## Values of mean nearest-neighbour distance and surface energy for films with (11-20) faces

With PET-MAD-S 1.6 in UPET 0.3.1, the mean nearest-neighbour distance and surface energy were calculated for 19 films with (11-20) faces, and the table collects the results.

| crystal | crystal structure | film | mean nearest-neighbour distance (Å) | surface energy (J/m²) |
|---|---|---|---|---|
| TiWCN(11-20) | P3m1 | 5.7 Å | 2.05 | 3.40 |
| TiNbCN(11-20) | R3m | 7.7 Å | 2.08 | 3.18 |
| Sc2TaNbN4(11-20) | P-6m2 | 7.7 Å | 2.10 | 3.11 |
| AlBPN(11-20) | R3m | 4.7 Å | 1.68 | 1.62 |
| ZrSiC2(11-20) | R3m | 4.9 Å | 1.92 | 1.54 |
| ScInN2(11-20) | P3m1 | 3.5 Å | 2.03 | 1.45 |
| Al2AsP(11-20) | P3m1 | 9.8 Å | 2.37 | 0.82 |
| AlIn3P4(11-20) | P3m1 | 10.2 Å | 2.46 | 0.67 |
| Li2MgGe2Sn(11-20) | R3m | 4.5 Å | 2.65 | 0.62 |
| SiGe2C(11-20) | P3m1 | 3.6 Å | 1.97 | 0.60 |
| Ge3C(11-20) | P3m1 | 7.3 Å | 2.07 | 0.59 |
| In2AsP(11-20) | P3m1 | 4.2 Å | 2.52 | 0.50 |
| GaInSb2(11-20) | R3m | 8.9 Å | 2.69 | 0.47 |
| InCuSe2(11-20) | P3m1 | 8.1 Å | 2.45 | 0.33 |
| CdHgS2(11-20) | R3m | 4.1 Å | 2.46 | 0.29 |
| Pb3TeSeS(11-20) | P3m1 | 4.4 Å | 2.80 | 0.21 |
| Hg2SeS(11-20) | P3m1 | 4.3 Å | 2.48 | 0.17 |
| Sn2PbS3(11-20) | P-3m1 | 8.2 Å | 2.65 | 0.14 |
| CuAgBr2(11-20) | R3m | 8.4 Å | 2.46 | 0.08 |

Crystals with a higher surface energy tend to have a smaller mean nearest-neighbour distance. A counterexample is GaInSb2(11-20), whose surface energy of 0.47 J/m² is higher than the 0.08 J/m² of CuAgBr2(11-20), while its mean nearest-neighbour distance, 2.69 Å, is larger than the 2.46 Å found for CuAgBr2(11-20). Also contrary to the tendency, Sc2TaNbN4(11-20) has a higher surface energy than SiGe2C(11-20), 3.11 J/m² compared with 0.60 J/m², while its mean nearest-neighbour distance, at 2.10 Å, is larger than the 1.97 Å found for SiGe2C(11-20). In the table, the largest mean nearest-neighbour distance belongs to Pb3TeSeS(11-20) (2.80 Å) and the smallest mean nearest-neighbour distance to AlBPN(11-20) (1.68 Å).